The table lists the work function and density of states near the Fermi level of 6 films with (001) faces, calculated with BLYP in VASP. Prior to these calculations, the structures were relaxed with PBE.

| crystal | crystal structure | film | work function (eV) | DOS within 0.2 eV of the Fermi level (states/eV per atom) |
|---|---|---|---|---|
| ScP(001) | rock salt | 13.3 Å | 4.13 | 0.1 |
| ScBN2(001) | C2/m | 9.9 Å | 4.11 | 0.1 |
| CrTe(001) | rock salt | 11.4 Å | 3.94 | 0.5 |
| TiCu(001) | P4/nmm | 11.8 Å | 3.81 | 1.2 |
| TiSi2(001) | Fddd | 10.7 Å | 3.36 | 0.6 |
| Ti2N(001) | I4_1/amd | 11.1 Å | 3.21 | 0.7 |

Values of the work function lie between 3.21 eV, for Ti2N(001), and 4.13 eV, for ScP(001). Crystals with a higher density of states near the Fermi level tend to have a smaller work function. TiCu(001) departs from this trend. Its density of states near the Fermi level is higher than that of TiSi2(001) (1.2 states/eV per atom against 0.6 states/eV per atom), yet its work function is larger (3.81 eV against 3.36 eV). Crystals that contain titanium, 3 in number, have a mean work function of 3.46 eV, whereas the others have one of 4.06 eV.